The table below holds 9 crystals that contain iron. Its columns give the Fermi velocity, net spin moment per atom and degree of spin polarisation near the Fermi level. The values come from calculations with r2SCAN in VASP. Before these calculations, all structures had been relaxed with PBE. Note the difference in origin: the mean atomic mass is set by the formula, while the other values are calculated.

```
crystal   structure  mean Fermi velocity (×10⁵ m/s)  net moment per atom (μB)  degree of spin polarisation (%)  mean atomic mass (u)
MnFeCoPt       P4mm                             4.0                      2.34                             41.6                 91.20
FePtB2         Amm2                             4.0                      0.41                             25.7                 68.14
Fe2CoNi         R3m                             2.9                      2.01                             71.3                 57.33
MnFePt2       I-4m2                             4.8                      1.97                             30.0                125.24
MnFeNi2       I-4m2                             4.8                      1.98                             35.5                 57.04
Fe2PdPt        P4mm                             4.7                      1.67                             43.0                103.30
MnFeCo2        P2/m                             4.5                      2.44                             40.1                 57.16
MnFeCo2        P4mm                             3.7                      2.40                             47.5                 57.16
Fe2NiPt        P2/m                             3.4                      1.76                             64.0                 91.37
```

Among the crystals that contain manganese, 5 in all, the mean Fermi velocity is 4.4 ×10⁵ m/s. Among the remaining ones it is 3.8 ×10⁵ m/s. A higher Fermi velocity usually means a lower degree of spin polarisation near the Fermi level in this table. The link is a tendency, not an exact one. One exception is Fe2PdPt against FePtB2. Fe2PdPt has the higher Fermi velocity (4.7 ×10⁵ m/s against 4.0 ×10⁵ m/s). Yet its degree of spin polarisation near the Fermi level is higher: 43.0 % against 25.7 %.